Table of density of states near the Fermi level, substitution energy and change in volume per atom for point defects in crystals that contain hafnium

The table below lists the density of states near the Fermi level, substitution energy and change in volume per atom of 6 point defects in crystals that contain hafnium. All values were calculated with PBEsol in VASP 6.6.1.

```
crystal	crystal structure	defect	DOS within 0.4 eV of the Fermi level (states/eV per atom)	substitution energy (eV)	change in volume (%)
ScHf5	P-62m	Ta-doped, cell of 36 atoms	0.9	0.7	-0.65
HfCoNiSi2	C2/m	Ge-doped, cell of 30 atoms	0.6	0.8	0.64
Hf2CuAuSi4	P-4m2	Ag-doped, cell of 32 atoms	0.4	0.8	1.19
Zr3Hf2NbN6	P2/m	C-doped, cell of 24 atoms	0.3	1.7	0.64
ZrHf2CN2	P3m1	B-doped, cell of 24 atoms	0.3	1.0	0.99
Hf3C2N	Immm	Nb-doped, cell of 30 atoms	0.2	1.1	-0.66
```

The highest substitution energy in the table belongs to C-doped Zr3Hf2NbN6 (1.7 eV). The lowest substitution energy belongs to Ta-doped ScHf5 (0.7 eV). As a rule, crystals with a higher substitution energy have a lower density of states near the Fermi level, though the tendency is not strict. C-doped Zr3Hf2NbN6 and Nb-doped Hf3C2N show an exception. The substitution energy is higher for C-doped Zr3Hf2NbN6 (1.7 eV, against 1.1 eV for Nb-doped Hf3C2N), yet the density of states near the Fermi level of C-doped Zr3Hf2NbN6 is higher: 0.3 states/eV per atom against 0.2 states/eV per atom. Defect energies in this table are for neutral defects, with atoms exchanged with the pure elements.